The table below lists the substitution energy, change in volume per atom and distance to the site's neighbours of 11 antimony-doped crystals that contain oxygen, which I calculated with PBEsol in Quantum ESPRESSO 7.5.

| crystal | crystal structure | defect | substitution energy (eV) | change in volume (%) | mean distance to neighbours (Å) |
|---|---|---|---|---|---|
| MgZn2O3 | P-3m1 | Sb-doped, +3% biaxial strain in the (0001) plane, cell of 24 atoms | 6.411 | 3.97 | 2.2726 |
| CdSnO3 | R32 | Sb-doped, cell of 30 atoms | 0.959 | 0.94 | 2.0665 |
| La2SeO2 | P-3m1 | Sb-doped, cell of 30 atoms | 3.528 | 1.76 | 3.2083 |
| BaRuO3 | P6_3/mmc | Sb-doped, cell of 40 atoms | -0.384 | 2.04 | 2.0077 |
| ZrSO | P2_13 | Sb-doped, cell of 24 atoms | 4.144 | 2.28 | 3.0394 |
| Mg2ZnO3 | P-3m1 | Sb-doped, +1.2% biaxial strain in the (0001) plane, cell of 24 atoms | 7.872 | 4.48 | 2.2700 |
| ZrTiPb2O6 | P4mm | Sb-doped, cell of 30 atoms | 1.355 | 0.46 | 2.1757 |
| MgZnO2 | P4/mmm | Sb-doped, cell of 32 atoms | 6.900 | 6.06 | 2.2808 |
| CrO2 | P4_2/mnm | Sb-doped, cell of 24 atoms | 1.864 | 3.90 | 1.9780 |
| Ba2TaBiO6 | R-3 | Sb-doped, cell of 40 atoms | 0.076 | -0.17 | 2.3162 |
| Zn2SiO4 | I-42d | Sb-doped, cell of 28 atoms | 6.210 | 5.14 | 1.9777 |

Sb-doped MgZnO2 has the largest change in volume per atom in the table, 6.06 %, and Sb-doped Ba2TaBiO6 has the smallest change in volume per atom, -0.17 %. Sorting by substitution energy roughly sorts by change in volume per atom too, since higher substitution energies tend to come with larger changes in volume per atom. Sb-doped ZrTiPb2O6 and Sb-doped BaRuO3 go against this. Sb-doped ZrTiPb2O6 has the higher substitution energy of the two, 1.355 eV compared with -0.384 eV, but its change in volume per atom, 0.46 %, is smaller than the 2.04 % of Sb-doped BaRuO3. Taking only the 4 crystals that contain zinc, I get a mean change in volume per atom of 4.91 %, against 1.60 % for all other entries.

Defect energies are for neutral defects, with atoms exchanged with the pure elements.